**Calculated values: ionisation energy and net spin moment per atom of sheets that contain bromine**

All values below are calculated results, not measurements: ionisation energy and net spin moment per atom of 8 sheets that contain bromine, obtained with HSE06 using VASP. The structures had been relaxed with r2SCAN beforehand.

| crystal | ionisation energy (eV) | net moment per atom (μB) |
|---|---|---|
| NiBr2 | 7.334 | 0.667 |
| MnBr2 | 7.272 | 1.667 |
| MgFeBr3Cl | 7.286 | 0.667 |
| Mg2Fe2I5BrCl2 | 6.482 | 0.667 |
| Cr2IBr3Cl2 | 7.454 | 0.750 |
| CoBr2 | 7.382 | 1.000 |
| Zn3NiBr8 | 7.715 | 0.167 |
| TiBr3 | 6.783 | 0.250 |

Of all entries, Zn3NiBr8 has the highest ionisation energy, at 7.715 eV. Mg2Fe2I5BrCl2 has the lowest, at 6.482 eV. Sorted by net spin moment per atom, the ionisation energy values are scattered without a clear pattern.